### Maximum atomic spin moment and gap between filled and empty levels for a set of point defects in crystals that contain chlorine

With PBEsol in Quantum ESPRESSO 7.5, the maximum atomic spin moment and gap between filled and empty levels were calculated for 16 point defects in crystals that contain chlorine. The table collects the results.

| crystal | crystal structure | defect | max. spin moment of an atom (μB) | gap between filled and empty levels (eV) |
|---|---|---|---|---|
| BaHCl | P4/nmm | Cl vacancy, cell of 23 atoms | 0.016 | 0.508 |
| Na5BrCl4 | R-3m | Cl vacancy (site 1 of 2), cell of 29 atoms | 0.020 | 0.090 |
| Sr2H2BrCl | P4mm | H vacancy, cell of 23 atoms | 0.031 | 0.709 |
| Na6S2ClO8F | Fm-3m | Cl-on-S antisite, cell of 36 atoms | 0.164 | 0.515 |
| CdBiClO2 | – | Bi vacancy, sheet, cell of 19 atoms | 0.214 | 0.038 |
| Na6ICl5 | Cmmm | Na vacancy (site 1 of 4), cell of 23 atoms | 0.215 | 0.000 |
| CsICl2 | R-3m | S-doped, cell of 32 atoms | 0.403 | 0.000 |
| LiCl | R-3m | 12.5% S, +1% biaxial strain in the (111) plane | 0.532 | 0.000 |
| AgCl | rock salt | Ni-doped, cell of 32 atoms | 1.033 | 0.000 |
| RbNiCl3 | P6_3/mmc | Rb vacancy, cell of 29 atoms | 1.304 | 0.000 |
| Rb2AgMoCl6 | Fm-3m | Rb vacancy, cell of 29 atoms | 1.750 | 0.000 |
| CrClO | – | 25% N, sheet | 2.210 | 0.000 |
| Li2CoCl4 | Cmmm | Sb-doped, cell of 28 atoms | 2.338 | 0.000 |
| NaCoCl3 | Cmcm | Pb-doped, cell of 30 atoms | 2.379 | 0.000 |
| CoCl2 | – | 8.33% Li, sheet | 2.523 | 0.000 |
| Na2MnCl4 | Pbam | Cl vacancy (5-fold site), cell of 27 atoms | 4.105 | 0.000 |

- At the top end of the maximum atomic spin moment range stands the Cl vacancy in Na2MnCl4 with 4.105 μB. The bottom end is the Cl vacancy in BaHCl with 0.016 μB.
- Sorting by maximum atomic spin moment brings out a trend: the gap between filled and empty levels is mostly smaller where the maximum atomic spin moment is larger, even if not in every case.
- For the H vacancy in Sr2H2BrCl and the Cl vacancy in BaHCl the tendency is reversed: maximum atomic spin moment 0.031 μB against 0.016 μB, gap between filled and empty levels 0.709 eV against 0.508 eV, so the H vacancy in Sr2H2BrCl has the larger maximum atomic spin moment but the larger gap between filled and empty levels.
- The 3 crystals that contain cobalt have a mean maximum atomic spin moment of 2.413 μB. For the others, the mean is 0.923 μB.